11 point defects in crystals that contain zinc with their defect formation energy and maximum shift of a host atom, calculated with PET-OMAD-S in UPET.

<table>
<tr><th>crystal</th><th>crystal structure</th><th>defect</th><th>defect formation energy (eV)</th><th>max. shift of a host atom (Å)</th></tr>
<tr><td>ZnPd6Pb</td><td>P4/mmm</td><td>Zn-on-Pd antisite (site 2 of 2), cell of 32 atoms</td><td>-0.840</td><td>0.1</td></tr>
<tr><td>ZnCdHgTe3</td><td>Imm2</td><td>Zn-on-Cd antisite, cell of 30 atoms</td><td>-0.023</td><td>0.2</td></tr>
<tr><td>Zn3SeS2</td><td>C222_1</td><td>Se-on-S antisite (site 2 of 2), cell of 24 atoms</td><td>0.341</td><td>0.1</td></tr>
<tr><td>Zn3Cd3Te4S2</td><td>P3m1</td><td>Te-on-S antisite (next to 4 Cd), cell of 36 atoms</td><td>0.501</td><td>0.3</td></tr>
<tr><td>Zn3CdO4</td><td>P-4m2</td><td>Zn interstitial, cell of 33 atoms</td><td>2.258</td><td>0.5</td></tr>
<tr><td>CaZn2P2</td><td>C2/m</td><td>Zn vacancy, +1.5% biaxial strain in the (10-10) plane, cell of 29 atoms</td><td>2.261</td><td>0.2</td></tr>
<tr><td>MgZnTe2</td><td>P3m1</td><td>Te-on-Zn antisite, cell of 36 atoms</td><td>2.376</td><td>0.4</td></tr>
<tr><td>ZnCd3SeS3</td><td>P3m1</td><td>S vacancy (site 3 of 3), cell of 31 atoms</td><td>2.940</td><td>0.5</td></tr>
<tr><td>CdZnS2</td><td>R3m</td><td>S vacancy (next to 4 Zn), cell of 31 atoms</td><td>3.634</td><td>0.7</td></tr>
<tr><td>MgZn3S4</td><td>P3m1</td><td>S vacancy (site 1 of 4), +1% biaxial strain in the (0001) plane, cell of 31 atoms</td><td>3.737</td><td>0.7</td></tr>
<tr><td>SrZn13</td><td>Fm-3c</td><td>Sr interstitial, cell of 29 atoms</td><td>6.784</td><td>1.6</td></tr>
</table>

Crystals with a larger maximum shift of a host atom mostly have a higher defect formation energy. Against the trend, the Te-on-S antisite in Zn3Cd3Te4S2 has a larger maximum shift of a host atom than the Zn vacancy in CaZn2P2, 0.3 Å against 0.2 Å, while its defect formation energy of 0.501 eV is lower than the 2.261 eV of the Zn vacancy in CaZn2P2.